Results for crystals of two elements: density of states near the Fermi level and volume per atom

The following table holds calculated values of the density of states near the Fermi level and volume per atom for 10 crystals of two elements. The calculations were done with r2SCAN in VASP 6.6.1.

| crystal | DOS within 0.2 eV of the Fermi level (states/eV per atom) | volume per atom (Å³) |
|---|---|---|
| NbO2 (I4_1/amd) | 0.24 | 11.8 |
| Cu4Mo (I4/m) | 0.79 | 12.4 |
| Cu3Pt (C2/m) | 0.34 | 12.6 |
| Ti2Mo3 (C2/m) | 0.99 | 15.9 |
| Ti5Ta (P-62m) | 1.35 | 17.5 |
| Sn5C3 (P-43m) | 0.17 | 20.3 |
| Ge5Sn (P3m1) | 0.03 | 24.9 |
| In2Se3 (R-3m) | 0.87 | 24.9 |
| TaSn (P6_3/mmc) | 1.09 | 27.3 |
| ScSb (P6_3/mmc) | 0.09 | 31.5 |

No clear relation between the volume per atom and the density of states near the Fermi level can be seen in this table. The density of states near the Fermi level ranges from 0.03 states/eV per atom for Ge5Sn to 1.35 states/eV per atom for Ti5Ta.